Computed maximum zone-centre phonon frequency without LO shift and mean nearest-neighbour distance in crystals that contain oxygen

We calculated the maximum zone-centre phonon frequency without LO shift and mean nearest-neighbour distance of 15 crystals that contain oxygen with PET-OMAD-S in UPET and give the results in the table. Unlike the other columns, the mean atomic mass comes from the formula, not from the calculations.

| crystal | max. phonon at Γ, no LO shift (cm⁻¹) | mean atomic mass (u) | mean nearest-neighbour distance (Å) |
|---|---|---|---|
| Ba3PbO (Pm-3m) | 147.58 | 127.04 | 2.94 |
| ZnO (rock salt) | 248.94 | 40.69 | 2.13 |
| CaCdO2 (P4/mmm) | 395.71 | 46.12 | 2.36 |
| MgCdO2 (Pmmn) | 495.04 | 42.18 | 2.15 |
| Na2PtO2 (Immm) | 539.66 | 54.61 | 2.16 |
| ZnHgO2 (R3m) | 544.34 | 74.49 | 2.01 |
| NaCoO2 (R-3m) | 578.40 | 28.48 | 2.02 |
| Zn2GaIn3O8 (R-3m) | 602.69 | 48.07 | 2.04 |
| AlCo2CuO4 (C2/m) | 618.95 | 34.05 | 1.88 |
| BaW2O6 (P-31m) | 646.03 | 66.78 | 2.05 |
| LiIO3 (P6_3) | 730.67 | 36.37 | 1.93 |
| Ba2VInO6 (P4/mmm) | 735.47 | 53.64 | 2.12 |
| Sr2TiSnO6 (P4/mmm) | 793.25 | 43.78 | 2.12 |
| Li6WSiO8 (Pm) | 912.66 | 23.85 | 1.78 |
| SnSiO4 (I-4) | 932.71 | 35.13 | 1.69 |

Of the crystals in the table, Ba3PbO has the largest mean nearest-neighbour distance, 2.94 Å, and SnSiO4 the smallest, 1.69 Å. As a tendency, the crystals with the larger mean nearest-neighbour distances are those with the lower maximum zone-centre phonon frequencies without LO shift, with some exceptions. This does not hold for Ba2VInO6 against ZnHgO2. With 2.12 Å its mean nearest-neighbour distance is larger than the 2.01 Å of ZnHgO2, but its maximum zone-centre phonon frequency without LO shift is higher: 735.47 cm⁻¹ compared with 544.34 cm⁻¹. A similar mean nearest-neighbour distance does not mean a similar maximum zone-centre phonon frequency without LO shift: ZnO and Sr2TiSnO6 have mean nearest-neighbour distances of 2.13 Å and 2.12 Å but maximum zone-centre phonon frequencies without LO shift of 248.94 cm⁻¹ and 793.25 cm⁻¹.